All values in the table below are results of calculations with PBEsol in VASP. They give the mean nearest-neighbour distance and ionisation energy of 9 films that contain tellurium.

```
crystal           crystal structure    film  mean nearest-neighbour distance (Å)  ionisation energy (eV)
SnPb4TeS4(11-20)                R3m   6.3 Å                               2.6711                   4.439
Sb4Te3S3(010)                    Cm   8.2 Å                               2.5724                   4.981
CdHgTeS(11-20)                 P3m1   4.4 Å                               2.5237                   5.544
Te8Se(100)                       C2  14.8 Å                               2.7863                   4.753
Ge4SnTe4S(11-20)                R3m   8.4 Å                               2.6934                   4.699
MgHgTeSe(11-20)                 R3m   8.9 Å                               2.6216                   5.507
TlBiTeSe(11-20)                 R3m   6.5 Å                               2.8353                   4.415
Sb4Te3Se3(010)                 C2/m   4.2 Å                               2.6424                   5.062
CrAgTeSe(11-20)                 R3m   6.5 Å                               2.4401                   5.069
```

The highest ionisation energy in the table belongs to CdHgTeS(11-20), with 5.544 eV, and the lowest to TlBiTeSe(11-20), with 4.415 eV. A larger mean nearest-neighbour distance goes, as a rule, with a lower ionisation energy. A counterexample is provided by Te8Se(100) and SnPb4TeS4(11-20). The mean nearest-neighbour distance is 2.7863 Å for Te8Se(100) and 2.6711 Å for SnPb4TeS4(11-20), so that of Te8Se(100) is larger. The ionisation energy is 4.753 eV for Te8Se(100) and 4.439 eV for SnPb4TeS4(11-20), so that of Te8Se(100) is higher.